### Calculated Drude plasma energy, mean nearest-neighbour distance and electron mean free path at 300 K of crystals of the CsCl type

The following table contains the Drude plasma energy, mean nearest-neighbour distance and electron mean free path at 300 K of 13 crystals of the CsCl type. These values were obtained by calculation with PBEsol, run in the unnamed plane-wave code.

| crystal | Drude plasma energy (eV) | mean nearest-neighbour distance (Å) | electron mean free path at 300 K (nm) |
|---|---|---|---|
| ZnCu | 9.762 | 2.5199 | 17 |
| OsSi | 6.161 | 2.5411 | 41 |
| LiPd | 7.156 | 2.5453 | 31 |
| VMo | 8.017 | 2.6295 | 12 |
| ScRu | 7.547 | 2.7425 | 9 |
| MgAu | 8.826 | 2.8210 | 17 |
| ScAl | 3.494 | 2.8966 | 13 |
| LuAg | 5.340 | 3.0350 | 9 |
| CaLi | 5.386 | 3.4116 | 18 |
| BaZn | 5.075 | 3.4557 | 6 |
| BaCd | 4.667 | 3.5943 | 7 |
| SrLi | 4.638 | 3.6232 | 10 |
| BaLi | 3.926 | 3.7605 | 4 |

- The highest Drude plasma energy in the table was that of ZnCu (9.762 eV), and the lowest was that of ScAl (3.494 eV).
- The Drude plasma energy and the mean nearest-neighbour distance generally moved in opposite directions: a higher Drude plasma energy mostly went with a smaller mean nearest-neighbour distance.
- One exception was MgAu, whose Drude plasma energy of 8.826 eV was higher than the 6.161 eV of OsSi, while its mean nearest-neighbour distance, 2.8210 Å, was larger than that of OsSi, 2.5411 Å.
- A further exception was BaZn: its Drude plasma energy of 5.075 eV was higher than that of ScAl (3.494 eV), yet its mean nearest-neighbour distance (3.4557 Å) was larger than the 2.8966 Å found for ScAl.